Notes on crystals that contain tin: mean nearest-neighbour distance and maximum zone-centre phonon frequency without LO shift

This table lists the mean nearest-neighbour distance and maximum zone-centre phonon frequency without LO shift of 9 crystals that contain tin. All values were calculated with HSE06 in the unnamed code.

| crystal | mean nearest-neighbour distance (Å) | max. phonon at Γ, no LO shift (cm⁻¹) |
|---|---|---|
| NiSn (NiAs type) | 2.564 | 264.3 |
| PdSn2 (fluorite) | 2.799 | 140.8 |
| SnSiO4 (F-43m) | 1.656 | 1117.6 |
| SnO2 (rutile) | 2.059 | 775.7 |
| ZnSnP2 (I-42d) | 2.428 | 360.8 |
| InSn (NiAs type) | 3.093 | 129.5 |
| RhSn2 (fluorite) | 2.736 | 165.2 |
| AuSn (NiAs type) | 2.835 | 157.8 |
| Sn2C (antifluorite) | 2.725 | 122.2 |

Crystals with a higher maximum zone-centre phonon frequency without LO shift tend to have a smaller mean nearest-neighbour distance. Compare AuSn with Sn2C. The maximum zone-centre phonon frequency without LO shift is 157.8 cm⁻¹ for AuSn and 122.2 cm⁻¹ for Sn2C. By the tendency, you would expect the opposite of what we find: the mean nearest-neighbour distance of AuSn is larger, 2.835 Å against 2.725 Å. The highest maximum zone-centre phonon frequency without LO shift belongs to SnSiO4 (1117.6 cm⁻¹). The lowest maximum zone-centre phonon frequency without LO shift belongs to Sn2C (122.2 cm⁻¹).